We calculated the refractive index at 193 nm and entropy at 298 K of 6 crystals that contain gallium using PBEsol as implemented in VASP 6.6.1, and the results are collected in the following table.

| crystal | refractive index at 193 nm | entropy at 298 K (J/(K·mol of atoms)) |
|---|---|---|
| Ga2S3 (Cc) | 2.4 | 28.8 |
| AgGaS2 (I-42d) | 2.4 | 34.0 |
| GaN (zinc blende) | 2.8 | 16.4 |
| AlGaCu2Se4 (I-4) | 2.2 | 34.9 |
| GaCuSe2 (I-42d) | 2.1 | 36.2 |
| VGaNi2 (Heusler) | 1.7 | 35.3 |

The highest refractive index at 193 nm in the table is found for GaN, at 2.8, and the lowest for VGaNi2, at 1.7. The refractive index at 193 nm tends to decrease as the entropy at 298 K increases, so that crystals whose entropy at 298 K is higher mostly show a lower refractive index at 193 nm. This trend does not hold for every pair, however. Of GaCuSe2 and VGaNi2, GaCuSe2 has the higher entropy at 298 K (36.2 J/(K·mol of atoms) against 35.3 J/(K·mol of atoms)), yet its refractive index at 193 nm (2.1) is higher than that of VGaNi2 (1.7).